This table collects calculated cohesive energies for 10 crystals of two elements, obtained with PBEsol in the unnamed code. Unlike the other columns, the mean atomic mass comes directly from the formula, not from the calculations.

```
crystal  structure  mean atomic mass (u)  cohesive energy (eV/atom)
GaSb          Immm                    96                       3.07
AlPd     CsCl type                    67                       5.02
BaF2          Pnma                    58                       5.49
MoS2         P-3m1                    53                       5.60
Be5Au        F-43m                    40                       4.06
TiS2         P-3m1                    37                       5.55
SiF4         I-43m                    21                       5.25
BSi         P6_3mc                    19                       5.43
AlB2     AlB2 type                    16                       5.79
BN             R3m                    12                       7.38
```

Of all entries, BN has the highest cohesive energy, 7.38 eV/atom, and GaSb the lowest, 3.07 eV/atom. Where the cohesive energy is higher, the mean atomic mass is usually lower. MoS2 has a higher cohesive energy than SiF4 (5.60 eV/atom against 5.25 eV/atom), yet its mean atomic mass is higher: 53 u against 21 u. A mean cohesive energy of 6.20 eV/atom holds for the 3 crystals that contain boron, and a mean of 4.86 eV/atom for all others.